The following table collects calculated mean nearest-neighbour distance and density for 10 crystals that contain niobium. We obtain them with PBE in SIESTA. Unlike the other columns, the mean atomic mass comes from the formula alone, not from the calculations.

| crystal | structure | mean nearest-neighbour distance (Å) | mean atomic mass (u) | density (g/cm³) |
|---|---|---|---|---|
| TiNbAl3Co | Amm2 | 2.6907 | 46.78 | 5.129 |
| Ta2NbW2C5 | R-3m | 2.2076 | 88.25 | 13.357 |
| Rb2TaNbO6 | Pmm2 | 2.1063 | 54.08 | 6.458 |
| NbVO4 | Cmmm | 2.0015 | 34.64 | 5.154 |
| HfNbAlC | P6_3mc | 2.3903 | 77.60 | 8.245 |
| Ta2NbSi6 | C222 | 2.5894 | 69.26 | 7.801 |
| Sr2NbSnO6 | P4/mmm | 2.2076 | 48.29 | 5.648 |
| NbRu2 | I4/mmm | 2.6613 | 98.35 | 10.602 |
| Ta5NbPtIr | Pmm2 | 2.6500 | 173.12 | 16.605 |
| NbO2F | P4/mmm | 1.9716 | 35.98 | 3.842 |

The lowest density belongs to NbO2F (3.842 g/cm³), the highest density to Ta5NbPtIr (16.605 g/cm³). The mean atomic mass and the density tend to rise together: a higher mean atomic mass usually comes with a higher density. TiNbAl3Co runs against this tendency: its mean atomic mass is higher than that of NbVO4 (46.78 u against 34.64 u), yet its density is lower (5.129 g/cm³ against 5.154 g/cm³).

The results do not tell us whether each of these crystals can be made. Some are known only on paper.